### Results for films that contain oxygen: electron affinity and minimum direct gap

For 9 films that contain oxygen I calculated the electron affinity and minimum direct gap with PBE+D3, using SIESTA. The results are in the table. The geometries came from an earlier relaxation with PBE.

| crystal | crystal structure | film | electron affinity (eV) | minimum direct gap (eV) |
|---|---|---|---|---|
| MgZnO2(11-20) | P3m1 | 9.9 Å | 3.36 | 2.131 |
| GeSnO4(110) | I4_1md | 7.0 Å | 6.29 | 1.594 |
| CaLaAlO4(100) | I4mm | 9.3 Å | 1.37 | 3.006 |
| AlInCdO4(11-20) | R3m | 6.7 Å | 4.77 | 1.279 |
| CsClO4(001) | F-43m | 8.1 Å | 1.19 | 5.659 |
| SnO2(0001) | P3_221 | 8.5 Å | 5.63 | 1.844 |
| Ca2PbO4(010) | Pbam | 19.8 Å | 3.41 | 1.661 |
| Mg2As2O7(110) | C2/m | 10.4 Å | 4.11 | 3.220 |
| NaLaSeO(11-20) | R3m | 12.0 Å | 1.84 | 1.928 |

The minimum direct gap and the electron affinity tended to move in opposite directions: where the minimum direct gap was larger, the electron affinity was mostly smaller. This did not hold for Mg2As2O7(110) compared with NaLaSeO(11-20). With a larger minimum direct gap of 3.220 eV against 1.928 eV, Mg2As2O7(110) still had a larger electron affinity, 4.11 eV against 1.84 eV. Of all the crystals in the table, CsClO4(001) came out with the largest minimum direct gap, 5.659 eV, while AlInCdO4(11-20) came out with the smallest minimum direct gap, 1.279 eV.